Computed formation energies for crystals of two elements

The entries in the table are the formation energies of 9 crystals of two elements, computed with PBE in GPAW. The mean atomic mass is simply obtained from the formula, whereas the other values come from the calculations.

| crystal | structure | mean atomic mass (u) | formation energy (eV/atom) |
|---|---|---|---|
| TaP2 | I4/mmm | 81 | −0.5146 |
| In6Se7 | P2_1/m | 96 | −0.4855 |
| InSe | I4/mcm | 97 | −0.4460 |
| CrN | rock salt | 33 | −0.3296 |
| Ga4Ni3 | C2/m | 65 | −0.2953 |
| SiGe11 | P3m1 | 69 | 0.0253 |
| SiGe | P6_3mc | 50 | 0.0432 |
| Fe3Co | C2/m | 57 | 0.1291 |
| GaSi | wurtzite | 49 | 0.3317 |

The highest formation energy in the table belongs to GaSi (0.3317 eV/atom), the lowest to TaP2 (−0.5146 eV/atom). If the crystals are compared in pairs, the one with the higher mean atomic mass mostly has the lower formation energy. Fe3Co and CrN go against this trend. Fe3Co has the higher mean atomic mass of the two (57 u against 33 u), yet its formation energy, 0.1291 eV/atom, is higher than that of CrN, −0.3296 eV/atom. Averaged over the 3 crystals that contain silicon, the formation energy is 0.1334 eV/atom. For the remaining crystals the mean is −0.3236 eV/atom.